## Films with (100) faces that contain oxygen: mean nearest-neighbour distance and surface energy

For 10 films with (100) faces that contain oxygen we calculated the mean nearest-neighbour distance and surface energy with MACE-MPA-0 in MACE, and the table collects those values.

| crystal | crystal structure | film | mean nearest-neighbour distance (Å) | surface energy (J/m²) |
|---|---|---|---|---|
| TiWO5(100) | Pmn2_1 | 9.4 Å | 1.833 | 0.61 |
| AlGaO3(100) | C2/m | 5.8 Å | 1.853 | 0.58 |
| TaAlO4(100) | I-4m2 | 5.7 Å | 1.857 | 0.98 |
| TiVO4(100) | P-42_1m | 6.8 Å | 1.862 | 0.66 |
| GeO2(100) | rutile | 6.7 Å | 1.869 | 0.90 |
| Ga2O3(100) | C2/m | 12.1 Å | 1.885 | 0.44 |
| Li2CdSiO4(100) | C2/m | 19.2 Å | 1.916 | 0.50 |
| Sc2O3(100) | C2/m | 16.9 Å | 2.050 | 1.04 |
| SnO2(100) | rutile | 11.9 Å | 2.063 | 1.14 |
| BaSrCuO3(100) | C2/m | 13.0 Å | 2.185 | 0.43 |

The mean nearest-neighbour distance spans from 1.833 Å for TiWO5(100) up to 2.185 Å for BaSrCuO3(100). For surface energy and mean nearest-neighbour distance, there's no clear pattern across the table.